Table of surface energy, ionisation energy, band gap and electron affinity for films that contain magnesium

We calculate the surface energy, ionisation energy, band gap and electron affinity of 14 films that contain magnesium with r2SCAN, using VASP 6.6.1, and collect the results in the table below.

| crystal | crystal structure | film | surface energy (J/m²) | ionisation energy (eV) | band gap (eV) | electron affinity (eV) |
|---|---|---|---|---|---|---|
| MgO(110) | zinc blende | 16.3 Å | 1.5 | 5.76 | 3.590 | 2.2 |
| MgNb2S4(100) | Pnnm | 5.7 Å | 1.2 | 4.16 | 0.472 | 3.7 |
| Li2MgZrO4(100) | I-4m2 | 6.3 Å | 1.1 | 5.32 | 3.409 | 1.9 |
| MgZnO2(110) | P4/mmm | 17.0 Å | 0.9 | 4.61 | 1.966 | 2.6 |
| MgHfIn2O6(11-20) | P-3m1 | 7.0 Å | 0.9 | 6.04 | 2.329 | 3.7 |
| NaMgF3(001) | Pnma | 10.7 Å | 0.8 | 8.42 | 6.861 | 1.6 |
| Mg2Ge(111) | antifluorite | 11.0 Å | 0.7 | 3.35 | 0.822 | 2.5 |
| Mg2Sn(111) | antifluorite | 7.9 Å | 0.5 | 3.58 | 0.737 | 2.8 |
| MgTe(110) | rock salt | 8.4 Å | 0.5 | 5.07 | 1.350 | 3.7 |
| Mg3P2(111) | Pn-3m | 13.9 Å | 0.5 | 4.28 | 1.677 | 2.6 |
| MgCd2S3(100) | Pmn2_1 | 4.1 Å | 0.5 | 6.48 | 2.974 | 3.5 |
| MgHgSe2(11-20) | R3m | 4.3 Å | 0.3 | 6.13 | 2.315 | 3.8 |
| Mg2Hg2SeS3(11-20) | R3m | 4.2 Å | 0.3 | 6.29 | 2.852 | 3.4 |
| SrMgSe2(110) | P4/mmm | 8.9 Å | 0.3 | 4.70 | 1.518 | 3.2 |

As the band gap rises, the ionisation energy tends to rise too. Compare MgO(110) and Mg2Hg2SeS3(11-20): the band gap is 3.590 eV for MgO(110) and 2.852 eV for Mg2Hg2SeS3(11-20), while the ionisation energy is 5.76 eV and 6.29 eV. So MgO(110) has the larger band gap but a lower ionisation energy. Of all entries, NaMgF3(001) shows the largest band gap (6.861 eV) and MgNb2S4(100) the smallest (0.472 eV).